Here are 10 crystals of space group P2/m that contain sulfur. The columns show net spin moments per atom. These are calculated values. The method is PBEsol, and the program is GPAW. The mean atomic mass is not a calculated result. It follows from the formula. Some crystals in this list exist only on paper. Whether the others can all be made is not shown by these calculations.

```
crystal    mean atomic mass (u)  net moment per atom (μB)
MnCr3S4                   42.40                      1.22
CrMoSi2S2                 44.71                      0.16
NbVS4                     45.35                      0.16
Nb4MnC2S4                 52.62                      0.14
ZrCrAgS4                  54.19                      0.42
TaFeS2O2                  55.49                      0.00
CrAgSnS4                  58.12                      0.42
CrMoGe2S2                 59.55                      0.16
MnReS4                    61.56                      0.14
HfCrAgS4                  66.66                      0.43
```

Among these crystals, MnCr3S4 has the largest net spin moment per atom. TaFeS2O2 has the smallest one. There is no clear trend between the mean atomic mass and the net spin moment per atom. High and low values are mixed. 6 of the crystals contain chromium. Their mean net spin moment per atom is 0.47 μB. For the others it is 0.11 μB.